Using UPET 0.3.1 and PET-OMat-S, the formation energy, mean nearest-neighbour distance, maximum zone-centre phonon frequency without LO shift and density were calculated for 16 crystals that contain phosphorus, as listed in the table below.

```
crystal     structure  formation energy (eV/atom)  mean nearest-neighbour distance (Å)  max. phonon at Γ, no LO shift (cm⁻¹)  density (g/cm³)
ScP         rock salt                      −1.504                                2.660                                272.12            3.348
Y2HgP2Br2         R3m                      −1.128                                2.718                                334.15            4.691
HfMnP          P4/nmm                      −1.036                                2.480                                369.26           10.146
TaNb2P3          Imm2                      −0.964                                2.543                                386.39            7.912
Ti3P2S3         P-62m                      −0.883                                2.443                                405.54            3.687
Ba2Pd4Ge3P       P4mm                      −0.656                                2.756                                251.94            7.440
Sr4In2PN         Amm2                      −0.588                                2.848                                340.08            4.233
Mg3AsP           Pmm2                      −0.576                                2.626                                353.81            2.550
NaGaP2S7           C2                      −0.449                                2.178                                573.29            2.251
AlGa5SbP5        P3m1                      −0.361                                2.407                                426.46            4.061
AlB4P5             Cm                      −0.318                                2.013                                741.18            2.808
Mo3P2          P4/mbm                      −0.284                                2.495                                394.82            8.214
GaIn3P4            Cm                      −0.265                                2.481                                338.34            4.473
InP          wurtzite                      −0.230                                2.578                                311.99            4.577
In5AsP4           R3m                      −0.227                                2.588                                313.60            4.742
Al2Sb6PN7          Cm                       0.141                                2.071                                699.46            5.586
```

- The highest maximum zone-centre phonon frequency without LO shift belongs to AlB4P5, and the lowest to Ba2Pd4Ge3P.
- In general, where the mean nearest-neighbour distance is larger, the maximum zone-centre phonon frequency without LO shift is lower, with some exceptions.
- Sr4In2PN does not fit this tendency. Its mean nearest-neighbour distance is larger than that of InP (2.848 Å against 2.578 Å), yet its maximum zone-centre phonon frequency without LO shift is higher (340.08 cm⁻¹ against 311.99 cm⁻¹).
- Averaged over the 3 crystals that contain aluminium, the maximum zone-centre phonon frequency without LO shift is 622.37 cm⁻¹. For the rest it is 357.33 cm⁻¹.